# Calculated cohesive energies for crystals of two elements

The table below lists the cohesive energies of 9 crystals of two elements, which I calculated with RPA@HF in VASP. I used structures that had been relaxed beforehand with HSE06. The mean atomic mass did not need a calculation and simply followed from the chemical formula.

```
crystal    structure  mean atomic mass (u)  cohesive energy (eV/atom)
SiC         wurtzite                 20.05                        6.1
BAs         wurtzite                 42.87                        4.3
SiGe        wurtzite                 50.36                        4.0
PbS        rock salt                119.63                        3.3
ZnS         wurtzite                 48.72                        2.9
Cu3P       ReO3 type                 55.40                        2.8
CdS      zinc blende                 72.23                        2.6
CdS        rock salt                 72.23                        2.5
CdSe     zinc blende                 95.69                        2.3
```

The cohesive energy and the mean atomic mass tended to move in opposite directions: where the cohesive energy was higher, the mean atomic mass was mostly lower. This did not hold for PbS compared with CdS (zinc blende). With a higher cohesive energy of 3.3 eV/atom against 2.6 eV/atom, PbS still had a higher mean atomic mass, 119.63 u against 72.23 u. For the 4 crystals that have the wurtzite structure, the cohesive energy averaged 4.3 eV/atom, compared with 2.7 eV/atom for the remaining ones. SiC had the highest cohesive energy in the table (6.1 eV/atom), and CdSe had the lowest cohesive energy (2.3 eV/atom).